Density, effective electron mass and minimum direct gap, calculated for crystals of three elements

Below are 12 crystals of three elements with their density, effective electron mass and minimum direct gap. All values were calculated with r2SCAN using VASP.

| crystal | structure | density (g/cm³) | electron mass (mₑ) | minimum direct gap (eV) |
|---|---|---|---|---|
| K6Si2O7 | P2_1/c | 2.625 | 0.49 | 4.3 |
| Mg3Zn2O5 | R-3m | 4.984 | 0.32 | 3.6 |
| YAl5N6 | P4/mmm | 4.418 | 0.23 | 1.1 |
| K2Bi4S7 | C2/c | 4.961 | 0.98 | 1.8 |
| Rb3TaO8 | I-42m | 4.671 | 1.35 | 4.0 |
| Sc2Hg3Sb4 | P-43m | 6.812 | 0.41 | 0.7 |
| ZnHgS2 | Cm | 6.071 | 0.12 | 0.9 |
| Y3In4N7 | C2/m | 7.230 | 0.18 | 1.7 |
| Mg2FeH6 | Fm-3m | 2.873 | 0.91 | 2.4 |
| Be2Cd3Te5 | R3m | 5.481 | 0.14 | 1.5 |
| Tl2CdCl4 | I4/mmm | 5.182 | 0.40 | 3.5 |
| MgHCl | P6_3/mmc | 1.718 | 0.43 | 3.7 |

The highest density belongs to Y3In4N7 and the lowest density to MgHCl. As a tendency, a larger minimum direct gap goes with a lower density. Tl2CdCl4 and YAl5N6 run against this: Tl2CdCl4 has the larger minimum direct gap (3.5 eV against 1.1 eV), yet its density is higher, 5.182 g/cm³ against 4.418 g/cm³. Averaged over the 3 crystals that contain magnesium, the density is 3.192 g/cm³. The remaining crystals average 5.272 g/cm³.